### Crystals that contain scandium: density, minimum optical phonon frequency, volume per atom and maximum zone-centre phonon frequency without LO shift

The density, minimum optical phonon frequency, volume per atom and maximum zone-centre phonon frequency without LO shift in the following table were computed in the unnamed plane-wave code with PBEsol+U, for 6 crystals that contain scandium.

| crystal | structure | density (g/cm³) | min. optical phonon at Γ (cm⁻¹) | volume per atom (Å³) | max. phonon at Γ, no LO shift (cm⁻¹) |
|---|---|---|---|---|---|
| RbScO2 | P6_3/mmc | 4.2 | −108 | 16.2 | 589.98 |
| ScAuO2 | R-3m | 8.4 | 111 | 13.5 | 661.55 |
| ScAuO2 | P6_3/mmc | 8.4 | 47 | 13.5 | 689.89 |
| CuScO2 | P6_3/mmc | 4.6 | 46 | 12.6 | 732.08 |
| LiScO2 | R-3m | 2.8 | −131 | 12.3 | 800.04 |
| LiScO2 | P6_3/mmc | 2.8 | −131 | 12.3 | 915.48 |

The maximum zone-centre phonon frequency without LO shift ranges from 589.98 cm⁻¹ for RbScO2 to 915.48 cm⁻¹ for LiScO2 (P6_3/mmc). On the whole, the volume per atom tends to be smaller where the maximum zone-centre phonon frequency without LO shift is higher.

In the phonon table, a negative frequency stands for an imaginary one. It means the structure is not stable in this form.